The table below gives the density and minimum optical phonon frequency of 13 crystals of space group P2/m. All values were calculated with MACE-MPA-0+D3(BJ) in MACE 0.3.16.

| crystal | density (g/cm³) | min. optical phonon at Γ (cm⁻¹) |
|---|---|---|
| Sb4Te5Se | 6.527 | 51.26 |
| CuSbI4 | 5.604 | −63.79 |
| GaCuI4 | 5.855 | 21.35 |
| Bi4Te3S3 | 7.277 | 33.58 |
| HfSi2GeO8 | 6.450 | 134.66 |
| BaSrBi4O12 | 6.730 | 37.36 |
| HfSnSe2S2 | 6.063 | 55.92 |
| HfTeSe | 7.903 | 52.76 |
| Bi4Te4SeS | 7.683 | 43.52 |
| Cu7AuO4 | 7.399 | 43.39 |
| PtSnS4 | 5.979 | 97.06 |
| Sb4Te4SeS | 6.242 | 49.68 |
| As4Te4SeS | 5.777 | 51.34 |

Knowing the minimum optical phonon frequency of a crystal in this table tells little about its density. Negative entries in the table of phonon frequencies are imaginary frequencies written with a minus sign. Where such an entry appears, the structure is not stable in the form given.